**Density of states near the Fermi level, distance to the site's neighbours and change in volume per atom in a set of point defects in crystals that contain tantalum**

We calculated the density of states near the Fermi level, distance to the site's neighbours and change in volume per atom of 11 point defects in crystals that contain tantalum with PBEsol in the unnamed plane-wave code, and the table collects the results.

| crystal | crystal structure | defect | DOS within 0.4 eV of the Fermi level (states/eV per atom) | mean distance to neighbours (Å) | change in volume (%) |
|---|---|---|---|---|---|
| TaC | rock salt | 12.5% Al | 0.30 | 2.1700 | -1.45 |
| Ta | bcc | 1.85% Y | 1.28 | 2.9535 | 0.46 |
| TaSi4C5 | Imm2 | 12.5% P | 0.23 | 1.8075 | -0.99 |
| TaNb4N5 | P-6m2 | 20% C | 0.31 | 2.2151 | 1.04 |
| TiTaNb2N4 | P3m1 | Sb-doped, cell of 32 atoms | 0.32 | 2.3421 | 2.08 |
| TaNb3N4 | Imm2 | 6.67% Bi | 0.21 | 2.4102 | 2.30 |
| TaPd3 | I4/mmm | Pt-doped, cell of 36 atoms | 0.39 | 2.7679 | 0.10 |
| Hf3Ta3BC5 | Cm | 16.7% Ti | 0.25 | 2.2321 | -0.54 |
| TaMoN | P4/nmm | 25% As | 0.43 | 2.8250 | 22.83 |
| Ta6NbC7 | Immm | 16.7% Hf | 0.31 | 2.2544 | 1.45 |
| Ta5Si3 | I4/mcm | Ge-doped, cell of 32 atoms | 0.35 | 2.7756 | 0.33 |

Comparing any two crystals, the one with the larger distance to the site's neighbours usually has the higher density of states near the Fermi level too. For TaNb3N4 with 6.67% Bi and TaNb4N5 with 20% C, the distance to the site's neighbours is 2.4102 Å and 2.2151 Å, and the density of states near the Fermi level is 0.21 states/eV per atom and 0.31 states/eV per atom. Here the crystal with the larger distance to the site's neighbours has the lower density of states near the Fermi level, against the tendency. Ta with 1.85% Y has the highest density of states near the Fermi level in the table, 1.28 states/eV per atom, and TaNb3N4 with 6.67% Bi the lowest, 0.21 states/eV per atom.